# Films with (010) faces: calculated density of states near the Fermi level and work function

Calculations with VASP at the LDA level yielded the density of states near the Fermi level and work function reported below for 9 films with (010) faces. The geometries were taken from earlier relaxations performed with r2SCAN.

```
crystal         crystal structure    film  DOS within 0.2 eV of the Fermi level (states/eV per atom)  work function (eV)
MoAsP(010)                 Cmc2_1  17.2 Å                                                       0.31                 5.0
Cu4Pd(010)                   I4/m   7.3 Å                                                       0.33                 5.0
TiTaAl2C4(010)               C2/m   7.7 Å                                                       0.34                 5.0
Ta5NbC3N3(010)               Amm2  13.6 Å                                                       0.35                 4.8
NiSb2(010)                   Pnnm  15.7 Å                                                       0.49                 4.7
TiGe2(010)                   Fddd   8.5 Å                                                       0.54                 4.7
TiPdSi2(010)               P2_1/m   7.0 Å                                                       0.64                 4.7
MoSiGe(010)                  Fdd2   4.4 Å                                                       0.82                 4.6
TaW(010)                     Cmme   4.6 Å                                                       1.29                 4.9
```

The work function tends to decrease as the density of states near the Fermi level increases, so that crystals whose density of states near the Fermi level is higher mostly show a smaller work function. Not all pairs follow the trend. For TaW(010), the density of states near the Fermi level is higher than for NiSb2(010) (1.29 states/eV per atom against 0.49 states/eV per atom), while the work function of TaW(010) (4.9 eV) is larger than that of NiSb2(010) (4.7 eV). The density of states near the Fermi level ranges from 0.31 states/eV per atom for MoAsP(010) to 1.29 states/eV per atom for TaW(010).